Below are band gaps of 9 crystals that contain lithium. The values come from TPSS calculations run in VASP. Structures were relaxed beforehand with PBE. Atomic masses were taken from the formulas. They are not calculation output.

```
crystal,structure,mean atomic mass (u),band gap (eV)
Li3PO4,Pmn2_1,14.47,6.129
Li2BrCl,P4/mmm,32.31,5.679
LiNbO3,R3c,29.57,3.629
LiPb2IO6,Fm-3m,64.42,2.443
LiLaSn2O6,P4/mmm,47.93,1.604
SrLiN,P4_2/mmc,36.19,0.291
LiAgSi2B2,P-3m1,32.10,0.000
LiNi2Sn,Heusler,60.76,0.000
LiCuSi2B2,P-3m1,24.71,0.000
```

Compare Li2BrCl and LiAgSi2B2: mean atomic mass nearly equal at 32.31 u and 32.10 u, band gap well apart at 5.679 eV and 0.000 eV. The table gives no clear connection between mean atomic mass and band gap. Mean band gap: 3.451 eV for the 4 crystals that contain oxygen, 1.194 eV for the rest.